**Mean nearest-neighbour distance and density of crystals of space group P4/mmm**

Calculations with SevenNet-0, run in SevenNet 0.13.0, provide the mean nearest-neighbour distance and density of the 9 crystals of space group P4/mmm in the table below.

\begin{tabular}{lrr}
\hline
crystal & mean nearest-neighbour distance (Å) & density (g/cm³) \\
\hline
K2GaAuI6 & 3.09 & 4.64 \\
Al3Cu & 2.68 & 4.00 \\
CaCuO2 & 2.08 & 4.69 \\
CaZnF4 & 2.26 & 4.06 \\
Sr2ZnPdO4 & 2.08 & 4.78 \\
PdRh & 2.74 & 11.71 \\
Al2AsP & 2.59 & 3.79 \\
CaNb2PbO6 & 2.18 & 6.51 \\
BaHf3O6 & 2.21 & 9.06 \\
\hline
\end{tabular}

Across the table, the density and the mean nearest-neighbour distance vary without any evident connection. The lowest density belongs to Al2AsP (3.79 g/cm³), the highest density to PdRh (11.71 g/cm³). K2GaAuI6 and CaCuO2 have nearly the same density (4.64 g/cm³ and 4.69 g/cm³) but clearly different mean nearest-neighbour distances (3.09 Å and 2.08 Å).